For 15 crystals that contain carbon, the mean nearest-neighbour distance and formation energy were calculated with LDA using SIESTA, and the results are collected below.

| crystal | mean nearest-neighbour distance (Å) | formation energy (eV/atom) |
|---|---|---|
| SnC (P6_3/mmc) | 2.057 | 1.410 |
| GeC (P6_3/mmc) | 1.858 | 0.965 |
| SiGe3Sn3C (P3m1) | 2.407 | 0.545 |
| Si2GeSnC (Cm) | 2.084 | 0.392 |
| Si3Ge2C3 (Fmm2) | 1.981 | 0.309 |
| Na2Cd2TeC (Pmm2) | 2.500 | 0.255 |
| ZrSi4Ge2C3 (Imm2) | 2.012 | 0.084 |
| ZrSi6Ge3C4 (R3m) | 2.058 | 0.067 |
| Mo3PC2 (R32) | 2.228 | −0.214 |
| BaPd2SeC (P4mm) | 2.451 | −0.246 |
| SiC (zinc blende) | 1.881 | −0.272 |
| TiC (P6_3/mmc) | 2.055 | −0.661 |
| Nb2WCN2 (Immm) | 2.156 | −0.965 |
| Hf4CN (Cmmm) | 2.213 | −1.198 |
| Nb2VCN2 (P-6m2) | 2.142 | −1.237 |

No clear trend connects formation energy with mean nearest-neighbour distance in this set. The mean formation energy is −1.133 eV/atom among the 3 crystals that contain nitrogen and 0.220 eV/atom among the rest. Of all entries, SnC has the highest formation energy, at 1.410 eV/atom, and Nb2VCN2 the lowest formation energy, at −1.237 eV/atom. These results do not establish that every crystal listed can be made. Some exist only as computed structures.